For 6 sheets that contain nickel, the band gap and maximum atomic spin moment were calculated with LDA. The calculations were run in CP2K, and the results are collected in the table below. Each crystal structure had first been relaxed using rev-vdW-DF2.

<table>
<tr><th>crystal</th><th>form</th><th>band gap (eV)</th><th>max. spin moment of an atom (μB)</th></tr>
<tr><td>V2NiO6</td><td>2 layers</td><td>0.6</td><td>1.47</td></tr>
<tr><td>MnNiTe2</td><td>single layer</td><td>0.0</td><td>3.72</td></tr>
<tr><td>MnNiSe2</td><td>2 layers</td><td>0.0</td><td>3.61</td></tr>
<tr><td>NiIBr</td><td>2 layers</td><td>0.0</td><td>0.00</td></tr>
<tr><td>NiI2</td><td>single layer</td><td>0.2</td><td>1.17</td></tr>
<tr><td>NiH2O2</td><td>2 layers</td><td>1.0</td><td>1.58</td></tr>
</table>

In this table, the band gap and the maximum atomic spin moment show no clear relation. The maximum atomic spin moment ranges from 0.00 μB for NiIBr to 3.72 μB for MnNiTe2.